With r2SCAN in the unnamed plane-wave code, the density of states near the Fermi level and work function were calculated for 13 films with (10-10) faces, and the table collects the results. The geometries come from an earlier relaxation with PBEsol.

```
crystal             crystal structure    film  DOS within 0.2 eV of the Fermi level (states/eV per atom)  work function (eV)
Pd3PtTe4(10-10)                 P-3m1   7.2 Å                                                      0.445               4.778
CoCu2Au3Sn6(10-10)              P-3m1  10.8 Å                                                      0.506               4.377
Pd2Si(10-10)                    P-62m  22.4 Å                                                      0.202               4.727
MgCo2(10-10)                 P6_3/mmc  12.3 Å                                                      0.665               3.748
Ta2NbN3(10-10)                  P-62c  13.5 Å                                                      0.313               4.524
Ta2N(10-10)                     P-31m   4.6 Å                                                      0.705               3.683
PtTeSe(10-10)                   P-3m1  13.6 Å                                                      0.322               5.173
Ti2Ga(10-10)                 P6_3/mmc  15.5 Å                                                      1.271               3.936
TiSe(10-10)                 NiAs type  11.6 Å                                                      0.847               3.871
Zr2InC(10-10)                P6_3/mmc   5.8 Å                                                      0.752               4.167
CdCoO2(10-10)                    R-3m   5.3 Å                                                      0.202               4.064
Ti2CN(10-10)                     R-3m   5.2 Å                                                      0.580               4.017
TiReSi(10-10)                   P-62m  13.7 Å                                                      0.520               4.550
```

As a tendency, crystals whose density of states near the Fermi level is higher have a smaller work function. A counterexample is TiReSi(10-10), whose density of states near the Fermi level of 0.520 states/eV per atom is higher than the 0.202 states/eV per atom of CdCoO2(10-10), while its work function, 4.550 eV, is larger than the 4.064 eV found for CdCoO2(10-10).